## Calculated maximum shift of a host atom and outward shift of the neighbours for titanium vacancies

For this part of the report we calculated the maximum shift of a host atom and outward shift of the neighbours of 11 titanium vacancies using EAM in LAMMPS 22 Jul 2025, and the results are collected in the table.

| crystal | crystal structure | defect | max. shift of a host atom (Å) | mean outward shift of neighbours (Å) |
|---|---|---|---|---|
| TiTaNi4 | F-43m | Ti vacancy, cell of 23 atoms | 0.01 | -0.010 |
| TiAl | P4/mmm | Ti vacancy, cell of 31 atoms | 0.05 | -0.020 |
| Ti2Ag | I4/mmm | Ti vacancy, cell of 26 atoms | 0.03 | -0.027 |
| TiAl3 | Cmmm | Ti vacancy, cell of 35 atoms | 0.04 | -0.028 |
| TiAl2 | I4_1/amd | Ti vacancy, cell of 23 atoms | 0.06 | -0.029 |
| Ti6AgAu | Fm-3m | Ti vacancy, cell of 31 atoms | 0.06 | -0.035 |
| Zr2Ti3 | Cm | Ti vacancy (site 4 of 6), cell of 29 atoms | 0.13 | -0.042 |
| TiAlCu | P3m1 | Ti vacancy, cell of 26 atoms | 0.07 | -0.047 |
| TiTaAl6 | P4/mmm | Ti vacancy, cell of 31 atoms | 0.09 | -0.067 |
| TiTa3 | Fm-3m | Ti vacancy, cell of 31 atoms | 0.08 | -0.076 |
| TiW | Cmmm | Ti vacancy, cell of 31 atoms | 0.13 | -0.094 |

Looking at the outward shift of the neighbours, the two ends are the Ti vacancy in TiTaNi4 (-0.010 Å) and the Ti vacancy in TiW (-0.094 Å). When we compare the outward shift of the neighbours with the maximum shift of a host atom, we see that a larger outward shift of the neighbours usually comes with a smaller maximum shift of a host atom. This does not hold for the Ti vacancy in Zr2Ti3 and the Ti vacancy in TiTa3, though: the outward shift of the neighbours of the Ti vacancy in Zr2Ti3 is larger (-0.042 Å compared with -0.076 Å), yet its maximum shift of a host atom is larger than that of the Ti vacancy in TiTa3 (0.13 Å compared with 0.08 Å).